The table lists the volume per atom, minimum optical phonon frequency and maximum zone-centre phonon frequency without LO shift of 11 crystals of space group Pa-3, calculated with r2SCAN in the unnamed code.

| crystal | volume per atom (Å³) | min. optical phonon at Γ (cm⁻¹) | max. phonon at Γ, no LO shift (cm⁻¹) |
|---|---|---|---|
| SiO2 | 7.310 | 344.8 | 832.4 |
| GeN2 | 8.532 | 226.9 | 983.7 |
| MgO2 | 9.414 | 227.3 | 909.0 |
| ZnO2 | 9.641 | 131.9 | 882.5 |
| HgO2 | 13.780 | 40.0 | 808.8 |
| RuS2 | 14.888 | 176.1 | 430.2 |
| RuSe2 | 17.737 | 139.3 | 276.2 |
| RuTe2 | 22.275 | 104.8 | 229.3 |
| PtSb2 | 22.922 | 79.4 | 200.4 |
| InP | 23.578 | 60.6 | 328.8 |
| InAs | 26.090 | 49.1 | 214.6 |

Across the table, the volume per atom ranged from 7.310 Å³ for SiO2 to 26.090 Å³ for InAs. Crystals with a higher maximum zone-centre phonon frequency without LO shift mostly had a smaller volume per atom. MgO2 (maximum zone-centre phonon frequency without LO shift 909.0 cm⁻¹, volume per atom 9.414 Å³) and SiO2 (maximum zone-centre phonon frequency without LO shift 832.4 cm⁻¹, volume per atom 7.310 Å³) did not fit: the crystal with the higher maximum zone-centre phonon frequency without LO shift had the larger volume per atom.